# Films that contain zirconium: density of states near the Fermi level, work function and surface energy

Calculated values of density of states near the Fermi level, work function and surface energy are tabulated for 10 films that contain zirconium. The method is r2SCAN and the unnamed program.

| crystal | crystal structure | film | DOS within 0.2 eV of the Fermi level (states/eV per atom) | work function (eV) | surface energy (J/m²) |
|---|---|---|---|---|---|
| Zr3NbC2N2(11-20) | R-3m | 8.1 Å | 0.367 | 2.85 | 3.07 |
| YZrN2(11-20) | R-3m | 13.2 Å | 0.343 | 2.26 | 2.59 |
| ZrOs(110) | CsCl type | 13.9 Å | 0.539 | 4.32 | 2.54 |
| Zr2Ag(001) | I4/mmm | 6.0 Å | 1.788 | 3.66 | 2.46 |
| ZrSi(100) | Pnma | 10.4 Å | 0.499 | 2.58 | 2.45 |
| ZrTi7N4(010) | Amm2 | 10.5 Å | 0.703 | 3.61 | 2.44 |
| Zr2Fe(101) | I4/mcm | 10.4 Å | 1.065 | 3.78 | 1.94 |
| Zr2S(11-20) | CdI2 type | 14.1 Å | 0.597 | 3.27 | 1.74 |
| ZrHfN2(110) | P4/mmm | 9.1 Å | 0.408 | 2.02 | 1.66 |
| ZrTiNbN3(010) | Imm2 | 4.4 Å | 0.444 | 2.54 | 1.44 |

Where the density of states near the Fermi level is higher, the work function is mostly larger too. The tendency does not hold for Zr2Ag(001) and ZrOs(110). Although Zr2Ag(001) has the higher density of states near the Fermi level of the two (1.788 states/eV per atom, 0.539 states/eV per atom), its work function of 3.66 eV is smaller than the 4.32 eV of ZrOs(110). Crystals that contain nitrogen (5 of them) have an average density of states near the Fermi level of 0.453 states/eV per atom, and the others one of 0.898 states/eV per atom.